The maximum atomic spin moments of crystals that contain fluorine

For 14 crystals that contain fluorine, the table shows the maximum atomic spin moments. These were obtained from r2SCAN calculations in VASP. The structures used here come from an earlier relaxation with PBE. The mean atomic mass is not a result of the calculations. It follows from the formula.

| crystal | structure | max. spin moment of an atom (μB) | mean atomic mass (u) |
|---|---|---|---|
| Cs2TlFeF6 | Fm-3m | 4.25 | 64.0 |
| FeCoF4 | Cmmm | 3.71 | 31.8 |
| Na2LiFeF6 | P-3m1 | 4.25 | 22.3 |
| CsTiTlAgF6 | F-43m | 0.85 | 60.7 |
| Sr2FeO3F | P4/nmm | 3.94 | 42.6 |
| LiTl2FeF6 | P-3m1 | 4.23 | 58.6 |
| CoF2 | rutile | 2.78 | 32.3 |
| CoF3 | ReO3 type | 3.28 | 29.0 |
| Ni3O2F4 | Pmn2_1 | 1.90 | 31.6 |
| K2FeAgF6 | Fm-3m | 4.23 | 35.6 |
| Rb2LiFeF6 | P-3m1 | 4.24 | 34.8 |
| FeSnF4 | Cmmm | 3.72 | 41.8 |
| NiCuF4 | Cmmm | 1.79 | 33.0 |
| LiNiF4 | Cmmm | 0.90 | 23.6 |

The maximum atomic spin moment is almost equal for Na2LiFeF6 (4.25 μB) and LiTl2FeF6 (4.23 μB). The mean atomic mass, however, is 22.3 u for Na2LiFeF6 and 58.6 u for LiTl2FeF6. Knowing the maximum atomic spin moment of a crystal here says little about its mean atomic mass. If only the 8 crystals that contain iron are counted, the mean maximum atomic spin moment is 4.07 μB. The other crystals give a mean of 1.92 μB.